For 9 films that contain gallium, we calculated surface energy and mean nearest-neighbour distance with MACE-MPA-0 as implemented in MACE, and the results are collected below.

| crystal | crystal structure | film | surface energy (J/m²) | mean nearest-neighbour distance (Å) |
|---|---|---|---|---|
| MgScGa(110) | half-Heusler | 9.0 Å | 1.01 | 2.77 |
| GaIn3As4(11-20) | R3m | 6.5 Å | 0.48 | 2.58 |
| GaIn2As3(11-20) | P3m1 | 6.4 Å | 0.48 | 2.56 |
| Ga2InAs3(11-20) | P3m1 | 6.3 Å | 0.50 | 2.49 |
| Ga2InP3(010) | Imm2 | 17.7 Å | 0.65 | 2.40 |
| HfGaNi2As(100) | I4mm | 7.6 Å | 1.13 | 2.38 |
| Sc2GaInO6(10-10) | P-3m1 | 5.8 Å | 0.90 | 2.01 |
| GaInO3(100) | C2/m | 19.1 Å | 0.40 | 1.93 |
| GaInCu2O4(11-20) | P-3m1 | 6.3 Å | 0.64 | 1.89 |

Sorting the table by surface energy does not bring the mean nearest-neighbour distance into any clear order.